# Calculated degree of spin polarisation near the Fermi level and density of states near the Fermi level for crystals that contain oxygen

Listed below are the degree of spin polarisation near the Fermi level and density of states near the Fermi level of 11 crystals that contain oxygen. The values were calculated with Quantum ESPRESSO 7.5 at the LDA level. Structural relaxation was performed separately, using r2SCAN, before the properties were computed.

| crystal | degree of spin polarisation (%) | DOS within 0.2 eV of the Fermi level (states/eV per atom) |
|---|---|---|
| Ba2NbFeO6 (P4/mmm) | 43.20 | 0.262 |
| FeO (rock salt) | 94.02 | 0.674 |
| Sr2NbFeO6 (P4/mmm) | 37.66 | 0.283 |
| CoO (rock salt) | 75.79 | 1.895 |
| Ba2NbRuO6 (P4/mmm) | 4.61 | 0.418 |
| Sr2VO4 (I4/mmm) | 78.25 | 0.339 |
| NiAgO2 (R-3m) | 37.62 | 0.690 |
| InFeO3 (R3c) | 46.71 | 0.593 |
| SrNi2O3 (Cmmm) | 27.90 | 0.692 |
| Sr2HfFeO6 (Fm-3m) | 100.00 | 0.374 |
| SrCo2O3 (Cmmm) | 72.94 | 0.949 |

For the crystals considered here, density of states near the Fermi level and degree of spin polarisation near the Fermi level vary largely independently of each other. A mean degree of spin polarisation near the Fermi level of 28.49 % is found for the 3 crystals that contain niobium, and of 66.65 % for the others.